**Table of elastic constant C11, elastic constant C33 and minimum optical phonon frequency for crystals of space group P-6**

In this experiment the elastic constant C11, elastic constant C33 and minimum optical phonon frequency of 12 crystals of space group P-6 were computed with PET-OMat-S, and UPET 0.3.1 was used for all runs. The table collects the results.

| crystal | C11 (GPa) | C33 (GPa) | min. optical phonon at Γ (cm⁻¹) |
|---|---|---|---|
| Mg3Hg3As2P | 70.4 | 69 | 31.8 |
| CaCdGeSe3 | 59.9 | 86 | -133.1 |
| CaZnGeSe3 | 64.6 | 97 | -132.3 |
| SrHfZn6Ge3 | 110.4 | 115 | 69.0 |
| Lu3Mn3Ga2Si | 124.6 | 117 | 82.9 |
| Ni3Pd3Si2Ge | 244.4 | 198 | 104.6 |
| Mg5Co9P7 | 239.4 | 206 | 105.5 |
| Sc3V3N8 | 138.0 | 229 | 75.9 |
| Hf3Co3Si2Ge | 259.4 | 277 | 72.1 |
| Ru6SiGe2 | 272.1 | 324 | 59.1 |
| TaCrN2 | 394.8 | 497 | 108.2 |
| TaNbCN | 453.9 | 599 | 138.9 |

Of all crystals in the table, TaNbCN has the highest minimum optical phonon frequency, at 138.9 cm⁻¹, and CaCdGeSe3 the lowest, at -133.1 cm⁻¹. The elastic constant C11 and the minimum optical phonon frequency move mostly in the same direction: a higher elastic constant C11 usually goes with a higher minimum optical phonon frequency. Ru6SiGe2 and Lu3Mn3Ga2Si go against this tendency: Ru6SiGe2 has the higher elastic constant C11 (272.1 GPa against 124.6 GPa), yet its minimum optical phonon frequency is lower, 59.1 cm⁻¹ against 82.9 cm⁻¹. A mean minimum optical phonon frequency of 6.6 cm⁻¹ is found for the 6 crystals that contain germanium, compared with 90.5 cm⁻¹ for all others. The phonon frequencies are listed in the table below, and any negative entry is to be read as an imaginary frequency. Where such an entry appears, the structure is not stable in the form given.